Listed here are the Debye temperature, shear modulus and Poisson's ratio of 15 crystals that contain tin, each value calculated with PET-MAD-S 1.6 in UPET.

```
crystal	elastic Debye temperature (K)	shear modulus (GPa)	Poisson's ratio
SiSn3C4 (P-43m)	553.6	104	0.23
Si2GeSnC2 (I-4m2)	550.8	84	0.23
Hf5SnC6 (P-62m)	424.7	100	0.25
SiSn2N4 (P2_1/m)	412.1	47	0.36
Be2SiSnSb2As2 (P1)	332.4	41	0.23
Nb12Al2GaSn (Fm-3)	320.7	50	0.33
Cd2SnF6 (Cmmm)	299.0	28	0.37
GeSn2S3 (P-3m1)	298.0	32	0.26
Cd2SnS3 (P2_1/m)	271.7	29	0.31
ZnSnSbAs (P-4)	242.6	28	0.27
SiGe4SnPb2 (Amm2)	215.3	24	0.30
CdSnSb2 (I-42d)	187.0	19	0.30
Cu2HgSnTe4 (I-4)	173.2	17	0.34
Ag2SnSeS2 (Cmc2_1)	151.9	9	0.41
AuSn (R-3m)	118.6	11	0.42
```

The shear modulus tends to grow with the Debye temperature, with some exceptions. I note Cd2SnF6 and Cd2SnS3 as one departure from the rule. The Debye temperature of Cd2SnF6 (299.0 K) is higher than that of Cd2SnS3 (271.7 K), and still its shear modulus, 28 GPa, is lower than 29 GPa. Averaged over the 3 crystals that contain carbon, the shear modulus is 96 GPa. For the rest it is 28 GPa. The shear modulus of SiSn3C4, 104 GPa, is the highest in the table, and that of Ag2SnSeS2, 9 GPa, is the lowest. I cannot tell from these calculations whether every crystal listed here can be made. Some are known only on paper.